For 14 films with (110) faces I calculated the work function, surface energy, mean nearest-neighbour distance and density of states near the Fermi level with r2SCAN, using VASP, and collected the results in the table below.

| crystal | crystal structure | film | work function (eV) | surface energy (J/m²) | mean nearest-neighbour distance (Å) | DOS within 0.2 eV of the Fermi level (states/eV per atom) |
|---|---|---|---|---|---|---|
| NiW(110) | P4/mmm | 3.7 Å | 4.391 | 2.806 | 2.45 | 1.2 |
| Ta3Ru(110) | P4/mmm | 9.0 Å | 4.571 | 2.869 | 2.69 | 0.9 |
| TaW(110) | Cmme | 7.9 Å | 4.034 | 3.373 | 2.64 | 0.9 |
| TiMoN(110) | I4_1md | 4.4 Å | 3.613 | 2.862 | 1.96 | 0.9 |
| ScAg(110) | CsCl type | 12.0 Å | 3.660 | 1.246 | 2.89 | 0.8 |
| WSi2(110) | I4/mmm | 6.8 Å | 4.321 | 2.408 | 2.53 | 0.7 |
| W3Mo4(110) | C2/m | 12.9 Å | 4.358 | 3.350 | 2.64 | 0.6 |
| TiTaRu2(110) | P4/mmm | 8.7 Å | 4.607 | 2.390 | 2.62 | 0.6 |
| TiFe(110) | CsCl type | 12.4 Å | 4.524 | 2.926 | 2.49 | 0.6 |
| MgGaNi2(110) | Heusler | 4.1 Å | 3.840 | 1.191 | 2.47 | 0.5 |
| Al2NiRh(110) | P4/mmm | 4.1 Å | 4.863 | 1.923 | 2.47 | 0.5 |
| MgGaIn2(110) | I-4m2 | 8.8 Å | 4.110 | 0.561 | 3.05 | 0.4 |
| Al3Ru2(110) | I4/mmm | 8.7 Å | 4.605 | 2.211 | 2.52 | 0.4 |
| TaC(110) | zinc blende | 10.2 Å | 3.987 | 2.396 | 2.04 | 0.3 |

In this set, MgGaIn2(110) has the largest mean nearest-neighbour distance, 3.05 Å, and TiMoN(110) the smallest, 1.96 Å. Mean nearest-neighbour distance and work function don't seem to be connected in any obvious way here.